I ran PBEsol calculations in the unnamed plane-wave code for 15 point defects in crystals that contain silicon, and the table collects their substitution energy and distance to the site's neighbours.

\begin{tabular}{lrrrr}
\hline
crystal & crystal structure & defect & substitution energy (eV) & mean distance to neighbours (Å) \\
\hline
Si2GeSn & P-6m2 & Bi-doped, cell of 32 atoms & 0.907 & 2.69 \\
FeCo2Si & Heusler & Ru-doped, cell of 32 atoms & 0.233 & 2.46 \\
Mg2Zn2SiGeS8 & C2/m & Al-doped, cell of 28 atoms & -1.753 & 2.42 \\
WSi2 & I4/mmm & Ni-doped, cell of 27 atoms & 1.838 & 2.59 \\
Pd2Si & P-62m & Li-doped, cell of 27 atoms & 0.480 & 2.51 \\
ZrHfTi2Si4 & P-1 & In-doped, cell of 32 atoms & 1.982 & 2.76 \\
ScCuSi & P-62m & Hf-doped, cell of 27 atoms & 0.250 & 2.97 \\
In2Si2O7 & C2/m & Sb-doped, cell of 55 atoms & 1.426 & 2.27 \\
WSiGe & I4mm & As-doped, cell of 27 atoms & 0.958 & 2.69 \\
Si4GeC2 & R3m & Al-doped, cell of 42 atoms & 0.556 & 2.37 \\
Hf3SiO8 & Immm & Nb-doped, cell of 48 atoms & 0.068 & 2.03 \\
HfTiSi2Ge2 & F222 & Zr-doped, cell of 36 atoms & -0.280 & 2.82 \\
Sr3Si2Sb4 & C2/c & S-doped, cell of 36 atoms & -1.343 & 2.24 \\
RuSi & P2\_13 & Tc-doped, cell of 32 atoms & 0.320 & 2.69 \\
Y5Si3 & P6\_3/mcm & Zr-doped, cell of 32 atoms & 0.128 & 2.95 \\
\hline
\end{tabular}

Substitution energy ranges from -1.753 eV for Al-doped Mg2Zn2SiGeS8 up to 1.982 eV for In-doped ZrHfTi2Si4. Between substitution energy and distance to the site's neighbours there is no clear pattern in this table.